Calculated maximum zone-centre phonon frequency without LO shift, effective electron mass and effective hole mass for crystals that contain tantalum

For 6 crystals that contain tantalum, the maximum zone-centre phonon frequency without LO shift, effective electron mass and effective hole mass given here were computed at the r2SCAN level using the unnamed code.

| crystal | max. phonon at Γ, no LO shift (cm⁻¹) | electron mass (mₑ) | hole mass (mₑ) |
|---|---|---|---|
| LiTa2AgS6 (R3) | 461.99 | 0.519 | 0.926 |
| TaCuAg2Te4 (P-42m) | 209.03 | 1.033 | 0.611 |
| TaAgS3 (R3c) | 460.53 | 0.485 | 0.853 |
| TaNbAg2O6 (R-3) | 906.80 | 0.476 | 1.773 |
| Li2TaNbO6 (R-3) | 900.54 | 0.655 | 1.723 |
| TaIrGe (half-Heusler) | 208.38 | 0.283 | 0.642 |

The maximum zone-centre phonon frequencies without LO shift range from 208.38 cm⁻¹ for TaIrGe to 906.80 cm⁻¹ for TaNbAg2O6. A higher maximum zone-centre phonon frequency without LO shift usually goes with a larger effective hole mass in this table. TaCuAg2Te4 and TaIrGe run counter to this tendency. TaCuAg2Te4 has the higher maximum zone-centre phonon frequency without LO shift of the two, 209.03 cm⁻¹ against 208.38 cm⁻¹, but a smaller effective hole mass, 0.611 mₑ against 0.642 mₑ.